**Crystals that contain sulfur compared by band gaps**

Using GPAW and PBEsol, I worked out the band gaps of 11 crystals that contain sulfur. The results are gathered in the table. I include the mean atomic mass for reference. It depends only on the formula.

```
crystal         structure  mean atomic mass (u)  band gap (eV)
Cd8Te6SeS           F-43m                 111.0          0.492
LaInTeS               R3m                 103.3          0.744
BaHf2W2S6          P4/mmm                  95.9          0.000
Cd3SeS2             I-4m2                  80.1          0.772
AlBiS3                R3c                  66.4          1.314
Mg3Zn6Cd3Se8S4         Cm                  65.1          1.141
CeTiS2               R-3m                  63.0          0.000
YGeSbS4             I-4m2                  58.8          0.000
SrMgSO                R3m                  40.0          2.210
Sc2BeP2S            P-6m2                  32.2          0.146
Fe3SO6                 R3                  29.6          0.000
```

Knowing the mean atomic mass of a crystal in this table does not help much in guessing its band gap. I should mention that PBEsol usually gives band gaps smaller than those found by measurement.